Table of shear modulus, density and maximum zone-centre phonon frequency without LO shift for crystals of three elements

All values in the table were calculated with SevenNet-0 using SevenNet. They cover the shear modulus, density and maximum zone-centre phonon frequency without LO shift of 9 crystals of three elements.

| crystal | structure | shear modulus (GPa) | density (g/cm³) | max. phonon at Γ, no LO shift (cm⁻¹) |
|---|---|---|---|---|
| HfSi5N8 | Pm | 62.96 | 4.4 | 1061.61 |
| ZnBe3O4 | Amm2 | 78.96 | 3.8 | 865.17 |
| NbSi5C6 | P3m1 | 100.06 | 3.8 | 842.69 |
| Al3PN2 | Imm2 | 59.58 | 2.9 | 576.94 |
| ZrPbN2 | R-3m | 50.42 | 8.9 | 516.21 |
| ZnBeS2 | R-3m | 36.76 | 4.0 | 449.96 |
| Al3As2P | Imm2 | 37.02 | 3.2 | 386.03 |
| CaCuSe2 | P4/mmm | 9.76 | 4.7 | 171.68 |
| CsCdI3 | cubic perovskite | 8.42 | 4.7 | 80.48 |

- A higher maximum zone-centre phonon frequency without LO shift mostly goes with a higher shear modulus.
- Compare HfSi5N8 and NbSi5C6: maximum zone-centre phonon frequency without LO shift 1061.61 cm⁻¹ and 842.69 cm⁻¹, shear modulus 62.96 GPa and 100.06 GPa. Despite the higher maximum zone-centre phonon frequency without LO shift, HfSi5N8 has the lower shear modulus.
- In the table, CsCdI3 has the lowest shear modulus, 8.42 GPa, and NbSi5C6 the highest, 100.06 GPa.